# Computed product of resistivity and mean free path and density in crystals of two elements

For 6 crystals of two elements, the product of resistivity and mean free path and density were calculated with PBEsol, using the unnamed plane-wave code. The values are collected below.

| crystal | resistivity × mean free path (×10⁻¹⁶ Ω m²) | density (g/cm³) |
|---|---|---|
| LuAu2 (I4/mmm) | 15.343 | 16.33 |
| AgPt (I4_1/amd) | 13.707 | 16.01 |
| LuPd3 (Cu3Au type) | 12.016 | 12.66 |
| AgMo (P4/nmm) | 9.291 | 10.45 |
| AlCu3 (P-6m2) | 10.676 | 7.39 |
| ScS (rock salt) | 8.412 | 3.75 |

In most cases a crystal whose product of resistivity and mean free path is larger than another's also has a density that is higher. This does not hold for AlCu3 against AgMo. With 10.676 ×10⁻¹⁶ Ω m² its product of resistivity and mean free path is larger than the 9.291 ×10⁻¹⁶ Ω m² of AgMo, but its density is lower: 7.39 g/cm³ compared with 10.45 g/cm³. No crystal here has a density above that of LuAu2, which is 16.33 g/cm³, and none has one below that of ScS, which is 3.75 g/cm³.